The Debye temperature, density and shear modulus of crystals that contain oxygen from calculation

For 11 crystals that contain oxygen I computed the Debye temperature, density and shear modulus with SevenNet-l3i5. The calculations were carried out in SevenNet, and the table summarizes the results. The mean atomic mass follows from the formula and does not depend on the calculations.

```
crystal            elastic Debye temperature (K)  density (g/cm³)  shear modulus (GPa)  mean atomic mass (u)
SrCaWMoO8 (I-4)                            316.4             5.12                   27                  44.6
La4SeS3O4 (Cm)                             304.6             5.50                   34                  66.2
In2Ag2S3O (Pm)                             208.4             5.53                   17                  69.7
RbK3Ta4O12 (C2)                            289.7             5.61                   27                  55.9
LaFeSO2 (P4/mmm)                           379.1             5.83                   45                  51.8
TaInS2O2 (Cmmm)                            320.6             6.34                   39                  65.3
ZnIn2SiO6 (R-3)                            476.1             6.42                   64                  41.9
CoPdSO (R3m)                               316.2             6.69                   33                  53.4
Co2WTeO8 (P2)                              412.0             6.73                   52                  46.4
ZnCdRh4O8 (F-43m)                          300.3             6.98                   29                  51.2
MgZnCd2Hg2O6 (Cm)                          231.0             7.08                   21                  67.6
```

Crystals with a higher Debye temperature tend to have a higher shear modulus as well, although the trend is not strict. I find a departure from this tendency in SrCaWMoO8 and La4SeS3O4. The Debye temperature is 316.4 K for SrCaWMoO8 and 304.6 K for La4SeS3O4, so it is higher for SrCaWMoO8, yet the shear modulus of SrCaWMoO8, 27 GPa, is lower than the 34 GPa of La4SeS3O4. The calculated Debye temperature is lowest for In2Ag2S3O, with 208.4 K, and highest for ZnIn2SiO6, with 476.1 K.